The table below listed the maximum shift of a host atom and defect formation energy of 10 point defects in crystals that contain molybdenum, all calculated with SevenNet-l3i5 in SevenNet.

```
crystal     crystal structure                                                           defect  max. shift of a host atom (Å)  defect formation energy (eV)
WMo3                   P4/mmm                W-on-Mo antisite (next to 8 Mo), cell of 32 atoms                           0.01                          0.10
AlWMo2                Heusler                                     Al vacancy, cell of 31 atoms                           0.05                          3.04
WMoN2                    Imm2                               W-on-Mo antisite, cell of 32 atoms                           0.06                          0.43
AlGaMo6                  Pm-3                                     Ga vacancy, cell of 31 atoms                           0.06                          3.22
Ti2Mo2C3                  R3m                Mo-on-Ti antisite (site 2 of 2), cell of 28 atoms                           0.07                          1.07
TaMo3                    R-3m                                     Ta vacancy, cell of 31 atoms                           0.11                          3.06
Al5CuWMo               P4/mmm                                     Cu vacancy, cell of 31 atoms                           0.15                          1.12
Li4Fe3MoP4               Amm2  Li vacancy (next to 3 Fe, 4 Li, 1 Mo and 5 P), cell of 23 atoms                           0.15                          1.32
TiCo6Mo                 P-6m2                Ti-on-Co antisite (site 2 of 2), cell of 24 atoms                           0.17                         -0.17
W2MoN3                    R32                                 B interstitial, cell of 25 atoms                           0.70                          1.76
```

We found no clear connection between maximum shift of a host atom and defect formation energy among these crystals. The maximum shift of a host atom was largest for the B interstitial in W2MoN3 and smallest for the W-on-Mo antisite in WMo3, with values of 0.70 Å and 0.01 Å.

All defects were taken as neutral. Their energies referred to atoms exchanged with the pure elements.